Table: density of states near the Fermi level and work function of films with (0001) faces

The table lists 20 films with (0001) faces together with their density of states near the Fermi level and work function. All values were calculated with r2SCAN in VASP. A different method, PBE, was used to relax the structures first.

| crystal | crystal structure | film | DOS within 0.2 eV of the Fermi level (states/eV per atom) | work function (eV) |
|---|---|---|---|---|
| Li2AgP(0001) | P6_3/mmc | 15.3 Å | 0.1 | 2.09 |
| Al3Ni2(0001) | P-3m1 | 9.8 Å | 0.2 | 4.12 |
| Ag(0001) | hcp | 14.4 Å | 0.3 | 4.38 |
| Ag3As(0001) | P6_3/mmc | 7.2 Å | 0.3 | 4.71 |
| Al3Pd2(0001) | P-3m1 | 5.2 Å | 0.3 | 4.61 |
| LiZn3(0001) | P6_3/mmc | 4.4 Å | 0.4 | 3.85 |
| Mg3Au(0001) | – | 8 Å, Mg at the surface | 0.4 | 3.34 |
| Mg2MnAu(0001) | – | 8 Å, Mn at the surface | 0.4 | 3.67 |
| Li3Al2(0001) | R-3m | 4.7 Å | 0.6 | 2.76 |
| TaGe2(0001) | P6_222 | 13.6 Å | 0.6 | 4.45 |
| Nb3Te4(0001) | P6_3/m | 7.3 Å | 0.6 | 4.48 |
| Mn3Sn(0001) | P6_3/mmc | 4.3 Å | 0.8 | 4.22 |
| W3Mo(0001) | R-3m | 5.5 Å | 0.8 | 4.17 |
| Ir(0001) | hcp | 11.1 Å | 1.1 | 5.64 |
| Ti2O3(0001) | R-3c | 7.0 Å | 1.3 | 3.33 |
| Zr(0001) | hcp | 10.3 Å | 1.5 | 4.26 |
| ZrTa(0001) | – | 8 Å, Ta at the surface | 1.6 | 4.28 |
| NbCo3(0001) | P6_3/mmc | 8.3 Å | 1.6 | 5.04 |
| Ti(0001) | hcp | 4.6 Å | 2.0 | 4.34 |
| Lu(0001) | hcp | 16.4 Å | 2.1 | 3.47 |

Knowing the density of states near the Fermi level of a crystal here tells us little about its work function. The two are not clearly related. Averaged over the 3 crystals that contain silver, the density of states near the Fermi level is 0.2 states/eV per atom. Averaged over all other crystals, it is 1.0 states/eV per atom.